Calculated maximum zone-centre phonon frequency without LO shift, shear modulus and volume per atom of crystals that contain calcium

Below are 13 crystals that contain calcium, each with its maximum zone-centre phonon frequency without LO shift, shear modulus and volume per atom as calculated with PBE in the unnamed plane-wave code.

```
crystal,structure,"max. phonon at Γ, no LO shift (cm⁻¹)",shear modulus (GPa),volume per atom (Å³)
CaEu,WC type,123,8.2,42.3
Ca3Mg2,P4/mbm,213,8.8,34.8
Ca2YInTe5,P2_1,204,13.1,32.9
BaCa4Si3,P4/mmm,345,24.2,30.2
Ca2MgGe2Pb,P-4m2,226,12.3,28.5
Ca4NbBiS8,C2/m,360,17.4,25.6
BaCaSi4,P-3m1,410,34.6,23.4
BaCaGa4P4,P-3m1,298,43.3,22.8
Ca4NbPS8,C2/m,387,26.2,22.8
Ca2NbBiO6,Amm2,823,13.2,21.8
SrCaNCl,R3m,397,32.0,21.3
Ca3BAsO3,P6_3/mmc,1255,42.5,17.2
CaZr2PbO6,Cmmm,727,81.9,14.0
```

CaEu marks the lower end of the shear modulus values with 8.2 GPa, and CaZr2PbO6 the upper end with 81.9 GPa. In general, the volume per atom falls as the shear modulus rises, although not in every case.

Counter to this tendency, the volume per atom of BaCaSi4 (23.4 Å³) is larger than that of Ca2NbBiO6 (21.8 Å³), even though the shear modulus of BaCaSi4 is higher (34.6 GPa vs 13.2 GPa). Among the 3 crystals that contain oxygen, the mean shear modulus is 45.9 GPa, against 22.0 GPa for all other entries.